Here 8 crystals of space group P3m1 that contain lead are set side by side by their band gap and lattice parameter a. Every value was computed with PBE+D3(BJ) using CP2K.

| crystal | band gap (eV) | a (Å) |
|---|---|---|
| Ge3Pb | 0.0 | 4.244 |
| GePbAs2 | 0.0 | 3.997 |
| GePb3C2 | 0.0 | 3.951 |
| SiGe4Pb3 | 0.0 | 4.370 |
| HgPbSe2 | 0.5 | 4.380 |
| MgPb5Te3Se3 | 0.6 | 4.358 |
| CdPbS2 | 1.2 | 4.226 |
| ZnPbNCl | 1.4 | 3.612 |

Of all the crystals listed, HgPbSe2 has the largest lattice parameter a, namely 4.380 Å, and ZnPbNCl the smallest, namely 3.612 Å. The band gap and the lattice parameter a show no clear connection in this table.